**Films with (11-20) faces that contain tin: calculated electron affinity, band gap and ionisation energy**

Using VASP, I obtained the electron affinity, band gap and ionisation energy of 17 films with (11-20) faces that contain tin at the PBE level. These calculated values are listed in the table. Before these calculations, I had relaxed all structures with PBEsol.

| crystal | crystal structure | film | electron affinity (eV) | band gap (eV) | ionisation energy (eV) |
|---|---|---|---|---|---|
| SnPb4TeSe4(11-20) | R3m | 6.5 Å | 3.97 | 0.44 | 4.4 |
| GeSn2C(11-20) | R3m | 3.9 Å | 3.99 | 0.54 | 4.5 |
| GeSnTeSe(11-20) | R3m | 8.4 Å | 4.01 | 0.59 | 4.6 |
| Ge2SnTe2Se(11-20) | P3m1 | 8.3 Å | 4.02 | 0.61 | 4.6 |
| Ge2SnSe3(11-20) | P3m1 | 8.0 Å | 4.01 | 0.70 | 4.7 |
| SnPbTeSe(11-20) | R3m | 8.8 Å | 3.79 | 0.75 | 4.5 |
| Sn2SeS(11-20) | R-3m | 8.3 Å | 3.73 | 0.77 | 4.5 |
| SnGeSiC(11-20) | R3m | 3.7 Å | 4.04 | 0.85 | 4.9 |
| Si2GeSn(11-20) | R3m | 10.2 Å, H-capped | 3.55 | 0.92 | 4.5 |
| Ge2Sn(11-20) | P3m1 | 6.3 Å, H-capped | 3.59 | 1.00 | 4.6 |
| CdSnO3(11-20) | R-3 | 11.0 Å | 5.68 | 1.14 | 6.8 |
| Ge3Sn(11-20) | P3m1 | 8.3 Å, H-capped | 3.47 | 1.15 | 4.6 |
| SiGeSn2(11-20) | R3m | 6.4 Å, H-capped | 3.47 | 1.17 | 4.6 |
| Si3GeSn2(11-20) | P3m1 | 8.3 Å, H-capped | 3.39 | 1.22 | 4.6 |
| Si2Ge3Sn(11-20) | P3m1 | 6.1 Å, H-capped | 3.22 | 1.47 | 4.7 |
| Si3Ge2Sn(11-20) | P3m1 | 6.0 Å, H-capped | 3.24 | 1.47 | 4.7 |
| SnC(11-20) | wurtzite | 7.1 Å, H-capped | 2.17 | 2.60 | 4.8 |

Of the crystals in the table, CdSnO3(11-20) has the largest electron affinity, 5.68 eV, and SnC(11-20) has the smallest, 2.17 eV. On the whole, the band gap falls as the electron affinity rises: where the electron affinity is larger, the band gap is mostly smaller. An exception is CdSnO3(11-20): its electron affinity of 5.68 eV is larger than that of SnPb4TeSe4(11-20) (3.97 eV), but its band gap is larger, 1.14 eV compared with 0.44 eV.